For 10 crystals that contain nickel we have calculated the net spin moments per atom with PBE, using VASP, and the results are collected in the following table. The crystal structures had been relaxed beforehand with another method, LDA. Unlike the other columns, the mean atomic mass is not calculated but follows from the formula alone.

| crystal | structure | mean atomic mass (u) | net moment per atom (μB) |
|---|---|---|---|
| Fe2Ni5PdPt4 | Pmm2 | 108 | 0.906 |
| CoNiPt2Si2 | R-3m | 94 | 0.303 |
| Fe3NiPdPt | P3m1 | 88 | 1.593 |
| CaTaCo5Ni5 | Cmm2 | 67 | 0.638 |
| CaHfCo5Ni5 | Cmm2 | 67 | 0.674 |
| Fe3CoNi8 | P2/m | 58 | 1.222 |
| CdNi4HgO8 | F-43m | 48 | 0.282 |
| RbNiF3 | cubic perovskite | 40 | 0.000 |
| MgCdNi4O8 | F-43m | 36 | 0.284 |
| FeNiB2 | Amm2 | 34 | 0.192 |

As a broad tendency, the crystals with the higher mean atomic mass are also those with the larger net spin moment per atom, but the tendency admits exceptions. The tendency does not hold for CoNiPt2Si2 and Fe3CoNi8. Here the crystal with the higher mean atomic mass, CoNiPt2Si2 (94 u against 58 u), has the smaller net spin moment per atom: 0.303 μB against 1.222 μB. The comparison of Fe2Ni5PdPt4 with Fe3NiPdPt likewise runs against the trend. The mean atomic mass of Fe2Ni5PdPt4 is higher (108 u versus 88 u), but its net spin moment per atom of 0.906 μB is smaller than the 1.593 μB of Fe3NiPdPt.